**Table of longitudinal speed of sound and density for crystals that contain calcium**

The table below holds longitudinal speed of sound and density for 8 crystals that contain calcium. All values were calculated with LDA using SIESTA.

| crystal | longitudinal speed of sound (km/s) | density (g/cm³) |
|---|---|---|
| BaCaLi2H6 (Fm-3m) | 6.23 | 3.103 |
| CaSiGe (R3m) | 6.03 | 3.539 |
| Ca2MgSbN (P4/mmm) | 6.20 | 4.059 |
| CaTe (rock salt) | 4.24 | 4.600 |
| Ca3SnTe4 (Pm-3m) | 4.00 | 5.066 |
| Ca2WMoO8 (I-4) | 5.01 | 5.558 |
| CaSnTe2 (P4/mmm) | 3.88 | 5.564 |
| CaPbSe2 (R-3m) | 4.01 | 6.339 |

Crystals with a higher density mostly have a lower longitudinal speed of sound. Ca2MgSbN and CaSiGe go against the trend. Density: 4.059 g/cm³ and 3.539 g/cm³. Longitudinal speed of sound: 6.20 km/s and 6.03 km/s, so the longitudinal speed of sound of Ca2MgSbN is higher. With LDA, volumes usually come out a little small and densities a little high compared with measurement.